# Computed density, density of states near the Fermi level and mean nearest-neighbour distance of crystals that contain manganese

Using VASP 6.6.1 with PBE, we calculated the density, density of states near the Fermi level and mean nearest-neighbour distance of 8 crystals that contain manganese. Here are the numbers. The mean atomic mass in the table comes straight from the formula, not from the calculations. With PBE, the calculated volumes are usually a bit larger than measured, and the densities correspondingly a bit lower.

\begin{tabular}{lrrrrr}
\hline
crystal & structure & density (g/cm³) & DOS within 0.2 eV of the Fermi level (states/eV per atom) & mean nearest-neighbour distance (Å) & mean atomic mass (u) \\
\hline
MnNiTeSe & P3m1 & 7.055 & 0.5 & 2.62 & 80.05 \\
GdMn2Ge2 & I4/mmm & 8.032 & 0.6 & 2.56 & 82.48 \\
Mn4CoNi5 & P4/mmm & 7.802 & 0.9 & 2.51 & 57.21 \\
Mn6NiIr & P-6m2 & 10.718 & 0.8 & 2.43 & 72.57 \\
MnFe6Co & Pmm2 & 9.107 & 1.3 & 2.41 & 56.12 \\
NaLiMn2S4 & Pm & 2.548 & 0.5 & 2.30 & 33.51 \\
MnNiP & P-62m & 7.006 & 0.6 & 2.26 & 48.20 \\
TiMnN & I-4m2 & 5.556 & 0.6 & 2.01 & 38.94 \\
\hline
\end{tabular}

For the mean nearest-neighbour distance, the range runs from 2.01 Å for TiMnN up to 2.62 Å for MnNiTeSe. There is a tendency for a higher mean atomic mass to come with a larger mean nearest-neighbour distance, with some exceptions. For GdMn2Ge2 against MnNiTeSe it works the other way: the higher mean atomic mass belongs to GdMn2Ge2 (82.48 u against 80.05 u), but the mean nearest-neighbour distance of GdMn2Ge2 is smaller (2.56 Å against 2.62 Å).